**Formation energy, band gap and lattice parameter c of crystals of space group R-3**

The table lists the formation energy, band gap and lattice parameter c of 8 crystals of space group R-3, calculated with TM in VASP.

```
crystal    formation energy (eV/atom)  band gap (eV)    c (Å)
La2MgHfO6                     -3.4864          4.496  13.7251
La2MgTiO6                     -3.4199          3.327  13.4472
La2MgSiO6                     -3.3500          3.813  13.1365
CaTiO3                        -3.2090          3.728  14.9987
La2MgGeO6                     -3.0340          4.373  13.3300
CaSnO3                        -2.4166          3.080  15.2756
CaGeO3                        -2.3802          3.926  15.1598
CaPbO3                        -1.8931          1.539  15.3332
```

Crystals with a higher formation energy mostly have a larger lattice parameter c as well. La2MgSiO6 and La2MgHfO6 go against this. La2MgSiO6 has the higher formation energy (-3.3500 eV/atom against -3.4864 eV/atom), yet its lattice parameter c is smaller: 13.1365 Å against 13.7251 Å. Formation energy: maximum -1.8931 eV/atom (CaPbO3), minimum -3.4864 eV/atom (La2MgHfO6).